Calculations with PBE0 in Quantum ESPRESSO 7.5 supplied the band gaps of the 7 crystals of three elements shown in the table. The calculations start from structures that had already been relaxed with r2SCAN+D3(BJ). Mean atomic masses in the table follow from the formulas and are not outputs of the calculations.

\begin{tabular}{lrrr}
\hline
crystal & structure & mean atomic mass (u) & band gap (eV) \\
\hline
TiCl2F2 & Cmmm & 31.4 & 3.3 \\
MgTiO3 & P4mm & 24.0 & 5.5 \\
B6PN5 & P-6m2 & 13.8 & 1.0 \\
ZrTiS4 & P-3m1 & 44.6 & 1.7 \\
AlBN2 & Pmm2 & 16.5 & 4.4 \\
MgCu2F12 & P-4m2 & 25.3 & 2.3 \\
MgHfO3 & P4mm & 50.2 & 4.2 \\
\hline
\end{tabular}

- The band gap ranges from 1.0 eV for B6PN5 to 5.5 eV for MgTiO3.
- Knowing the band gap of one of these crystals gives little indication of its mean atomic mass.
- The 3 crystals that contain magnesium have a mean band gap of 4.0 eV. For the others, the mean is 2.6 eV.